For 8 crystals of space group P-3m1, the table reports the minimum optical phonon frequency, volume per atom and maximum zone-centre phonon frequency without LO shift. These are calculated values: VASP 6.6.1 was used with LDA throughout.

```
crystal,min. optical phonon at Γ (cm⁻¹),volume per atom (Å³),"max. phonon at Γ, no LO shift (cm⁻¹)"
Gd2SO2,108,16.25,446
Sc2AlN3,192,10.00,712
Lu2O3,111,11.83,565
Ba2TiNbS6,-74,21.69,395
CrWMo2N4,110,9.29,628
BaPb2Bi2,28,36.54,86
BaMg2Bi2,52,32.51,229
Ga2O3,-79,10.10,569
```

There is a tendency, with some exceptions, for the volume per atom to be smaller in crystals where the maximum zone-centre phonon frequency without LO shift is higher. Sc2AlN3 and CrWMo2N4 go against this tendency. The maximum zone-centre phonon frequency without LO shift of Sc2AlN3 (712 cm⁻¹) is higher than that of CrWMo2N4 (628 cm⁻¹), yet its volume per atom (10.00 Å³) is larger than the volume per atom of CrWMo2N4 (9.29 Å³). It is common for LDA to give slightly smaller volumes than measurements do, and correspondingly slightly higher densities. Where a phonon frequency is listed with a minus sign, the frequency is imaginary. A structure with such a mode is not stable in the form shown here.